The table below lists the work function and density of states near the Fermi level of 8 sheets that contain tellurium, all calculated with r2SCAN+rVV10 in VASP. Structural relaxation had been carried out beforehand with rev-vdW-DF2, and these structures were used without change.

| crystal | form | work function (eV) | DOS within 0.2 eV of the Fermi level (states/eV per atom) |
|---|---|---|---|
| HfNbTe2Se2 | 2 layers | 4.85 | 0.52 |
| FeTe | 2 layers | 4.81 | 0.52 |
| HfCrTe2S2 | single layer | 5.61 | 0.32 |
| Ni2SbTe2 | 2 layers | 4.86 | 0.45 |
| TaCrTe4 | single layer | 4.71 | 0.18 |
| PtTe | single layer | 4.83 | 0.56 |
| CrTe2 | 4 layers | 5.49 | 0.43 |
| HfTaTe4 | single layer | 4.53 | 0.50 |

For these crystals, the density of states near the Fermi level and the work function appear to vary independently of one another.